The formation energy, lattice parameter a and density of states near the Fermi level of 13 crystals of space group I4_1md were determined by r2SCAN calculations in the unnamed code and are presented below. The mean atomic mass is not a computed quantity but follows directly from the chemical formula.

```
crystal	formation energy (eV/atom)	mean atomic mass (u)	a (Å)	DOS within 0.2 eV of the Fermi level (states/eV per atom)
LuAuSeS	-1.20	120.7	5.3911	0.19
LaInPb	-0.51	153.6	4.5562	0.56
ZrNbCN	-1.24	52.5	4.5397	0.30
ZrMoC	-0.37	66.4	4.4612	0.53
LaGaGe	-0.85	93.8	4.4027	0.32
LaIrGe	-0.94	134.6	4.3817	0.44
LaAlGe	-0.81	79.5	4.3770	0.19
TiNbCN	-1.26	41.7	4.3632	0.33
WMoN	-0.22	97.9	4.2735	0.56
TiMoC	-0.47	51.9	4.2479	0.62
LaNiSi	-0.74	75.2	4.1921	0.74
VMoN	-0.68	53.6	4.1532	0.44
LaInAs	-0.89	109.6	4.1335	0.36
```

The 4 crystals that contain molybdenum have a mean density of states near the Fermi level of 0.54 states/eV per atom, compared with 0.38 states/eV per atom for the remaining entries. A higher density of states near the Fermi level is, for the most part, accompanied by a higher formation energy.

A counterexample is given by LaNiSi and ZrMoC. With a density of states near the Fermi level of 0.74 states/eV per atom, LaNiSi exceeds ZrMoC (0.53 states/eV per atom) in this respect, but its formation energy, -0.74 eV/atom, is lower than the -0.37 eV/atom found for ZrMoC. Similarly, TiNbCN and LaAlGe depart from the trend: although the density of states near the Fermi level of TiNbCN is higher (0.33 states/eV per atom compared with 0.19 states/eV per atom), its formation energy is lower (-1.26 eV/atom versus -0.81 eV/atom).

It should be borne in mind that such calculations do not indicate whether every crystal listed can be made. Some are known only on paper.